## The surface energy, band gap and ionisation energy of films with (101) faces

This table collects calculated surface energy, band gap and ionisation energy for 6 films with (101) faces. The calculations were carried out in the unnamed code with r2SCAN+D3(BJ)-ATM.

| crystal | crystal structure | film | surface energy (J/m²) | band gap (eV) | ionisation energy (eV) |
|---|---|---|---|---|---|
| SrCu2S2(101) | I4/mmm | 10.7 Å | 0.821 | 1.03 | 4.53 |
| ZrSO(101) | P4/nmm | 9.3 Å | 1.643 | 1.63 | 5.57 |
| GeO2(101) | rutile | 12.1 Å | 1.947 | 2.46 | 7.68 |
| BiVO4(101) | I4_1/a | 4.7 Å | 0.426 | 3.49 | 6.89 |
| TiO2(101) | I4_1/amd | 3.5 Å | 0.679 | 3.52 | 8.17 |
| HfO2(101) | P4_2/nmc | 5.8 Å | 1.413 | 4.76 | 6.89 |

- HfO2(101) comes out with the largest band gap in the table, 4.76 eV, whilst SrCu2S2(101) has the smallest band gap, 1.03 eV.
- In most cases a higher ionisation energy goes with a larger band gap.
- GeO2(101) and HfO2(101) are a case where the tendency fails, since GeO2(101) has the higher ionisation energy (7.68 eV compared with 6.89 eV) but a band gap that is smaller (2.46 eV compared with 4.76 eV).